For this report, the Fermi velocities of 10 crystals of space group Cmmm were calculated with PBEsol using CP2K, and the results are collected in the following table. These calculations start from crystal structures which had been relaxed with PBE beforehand. It should be said that the mean atomic mass does not come from the calculations but simply from the formula of each crystal.

```
crystal	mean Fermi velocity (×10⁵ m/s)	mean atomic mass (u)
TiVSi2	3.343	39
Ti3Mn	2.286	50
NbVSi2	4.957	50
VMoSi2	4.794	51
V3Mn	3.697	52
NbMo	7.761	94
AlW	6.938	105
VW	4.986	117
AgW	5.673	146
TaRe	6.543	184
```

The Fermi velocity and the mean atomic mass appear to be linked, since a higher Fermi velocity generally comes with a higher mean atomic mass in this set. Not all crystals fit this pattern, as the case of NbMo and AgW shows: the Fermi velocity of NbMo is higher (7.761 ×10⁵ m/s against 5.673 ×10⁵ m/s), while its mean atomic mass is lower (94 u against 146 u). Among the 5 crystals that contain vanadium, the Fermi velocity averages 4.355 ×10⁵ m/s, whereas the other crystals average 5.840 ×10⁵ m/s.